## Calculated maximum gap near the Fermi level and maximum atomic spin moment for point defects in crystals that contain magnesium

Below are maximum gap near the Fermi level and maximum atomic spin moment of 9 point defects in crystals that contain magnesium. None of the values is measured. They were computed in CP2K with PBE. Before these calculations, each structure was relaxed with r2SCAN.

```
crystal    crystal structure                                      defect  max. gap near the Fermi level (eV)  max. spin moment of an atom (μB)
Mg2SiGeO6                 R3                  Ga-doped, cell of 40 atoms                               4.364                             0.102
MgO                rock salt                Mg vacancy, cell of 53 atoms                               4.634                             0.228
Mg4SiGeO8               P3m1  Mg vacancy (site 1 of 2), cell of 27 atoms                               3.765                             0.428
Mg6ZnO7                 C2/m                  Sb-doped, cell of 42 atoms                               1.911                             0.513
CaMgF4                I4_1md                  Au-doped, cell of 24 atoms                               2.249                             0.668
Mg2ZrO4                I-42d                                     12.5% N                               1.831                             0.888
Mg2SiO4                P-3m1                   F-doped, cell of 42 atoms                               2.883                             1.018
MgGeCS                  Pmm2                Ge vacancy, cell of 31 atoms                               0.214                             1.483
MgCr2O4             I4_1/amd            H interstitial, cell of 29 atoms                               0.700                             3.635
```

- At the top of the maximum gap near the Fermi level range is the Mg vacancy in MgO, with 4.634 eV. At the bottom is the Ge vacancy in MgGeCS, with 0.214 eV.
- The maximum gap near the Fermi level and the maximum atomic spin moment tend to move in opposite directions. Crystals with a larger maximum gap near the Fermi level mostly have a smaller maximum atomic spin moment.
- Compare F-doped Mg2SiO4 with Sb-doped Mg6ZnO7. The maximum gap near the Fermi level of F-doped Mg2SiO4 is larger, at 2.883 eV against 1.911 eV. The maximum atomic spin moment of F-doped Mg2SiO4 is larger, at 1.018 μB against 0.513 μB. This breaks the trend.
- A mean maximum gap near the Fermi level of 3.671 eV holds for the 3 crystals that contain silicon. The remaining ones average 1.923 eV.